# Table of minimum direct gap and effective electron mass for crystals that contain gallium

This table gives the minimum direct gap and effective electron mass of 12 crystals that contain gallium. The values come from MS2 calculations run in GPAW. Atomic positions and cells were relaxed beforehand with PBEsol. The mean atomic mass is not a result of the calculations. It follows from the formula.

| crystal | minimum direct gap (eV) | mean atomic mass (u) | electron mass (mₑ) |
|---|---|---|---|
| Al2GaInSbAsP2 (Pm) | 0.693 | 62 | 0.18 |
| MnGa2O4 (spinel) | 1.035 | 37 | 0.25 |
| AlGa2As3 (Cm) | 1.238 | 65 | 0.08 |
| Ga3AlAs4 (Pmm2) | 1.306 | 67 | 0.08 |
| Ga2CoO4 (spinel) | 1.591 | 37 | 0.29 |
| GaCuO2 (R-3m) | 2.060 | 41 | 0.48 |
| GaAlP2 (P3m1) | 2.178 | 40 | 0.29 |
| GaAlN2 (P-4m2) | 3.064 | 31 | 0.24 |
| Al2GaN3 (I-4m2) | 3.473 | 28 | 0.25 |
| Lu2AlGaO6 (R3) | 4.440 | 54 | 0.35 |
| ScAlGa2O6 (R3) | 4.489 | 31 | 0.36 |
| Al3GaO6 (R3) | 5.268 | 25 | 0.37 |

For the 3 crystals that contain arsenic, the effective electron mass averages 0.11 mₑ. For all others it averages 0.32 mₑ. The minimum direct gap mostly rises with the effective electron mass. Crystals with a larger effective electron mass usually show a larger minimum direct gap. Ga2CoO4 and GaAlN2 form an exception. The effective electron mass of Ga2CoO4 is 0.29 mₑ, against 0.24 mₑ for GaAlN2. The minimum direct gap of Ga2CoO4 is 1.591 eV, which is smaller than the 3.064 eV of GaAlN2. GaCuO2 and Al2GaN3 form one more exception. With 0.48 mₑ, GaCuO2 has a larger effective electron mass than Al2GaN3 with 0.25 mₑ. Even so, GaCuO2 has a smaller minimum direct gap, at 2.060 eV against 3.473 eV.